For 16 crystals of four elements, the band gaps were calculated in VASP at the evGW0@r2SCAN level and are listed in the table. Before these calculations, all structures had been relaxed with PBEsol. Mean atomic masses come directly from the formulas, not from the calculations.

| crystal | structure | band gap (eV) | mean atomic mass (u) |
|---|---|---|---|
| KNa3H4S4 | P1 | 5.970 | 20.0 |
| Li3Al2GaO6 | C2/m | 8.417 | 20.0 |
| MgAlGaO4 | Imma | 6.752 | 26.4 |
| SrMnSO6 | P312 | 3.962 | 30.1 |
| Ca3ZrTi2O9 | P-3m1 | 4.458 | 30.1 |
| ScAl2InN4 | P3m1 | 2.846 | 33.7 |
| MgZn3Ge2O8 | R-3m | 4.348 | 35.3 |
| Ca2Zr2S3O3 | Fmm2 | 2.977 | 40.7 |
| Ca2Hf2S3O3 | Fmm2 | 3.348 | 58.1 |
| Ba2NiPtO6 | P3m1 | 3.053 | 62.4 |
| Cs2AgSbCl6 | Fm-3m | 2.623 | 70.8 |
| NaGa2AgSe4 | I-4 | 2.341 | 73.3 |
| Cs2AgBiCl6 | Fm-3m | 3.351 | 79.5 |
| Mg2ZnCdTe4 | Cm | 2.870 | 92.1 |
| Cd4Te2SeS | Cm | 1.442 | 102.0 |
| MgZnCd2Te4 | Cm | 2.354 | 103.1 |

Sorting by band gap roughly reverses the order by mean atomic mass: a larger band gap mostly goes with a lower mean atomic mass. Cs2AgBiCl6 goes against this tendency. Its band gap is larger than that of ScAl2InN4 (3.351 eV against 2.846 eV), yet its mean atomic mass is higher (79.5 u against 33.7 u).

The 3 crystals that contain aluminium have a mean band gap of 6.005 eV, the others one of 3.315 eV. With a band gap of 2.846 eV for ScAl2InN4 and 2.870 eV for Mg2ZnCdTe4, the two are close in band gap, yet their mean atomic masses differ clearly: 33.7 u against 92.1 u. Of all entries, Li3Al2GaO6 reaches the largest band gap with 8.417 eV, while Cd4Te2SeS stays at 1.442 eV, the smallest value listed.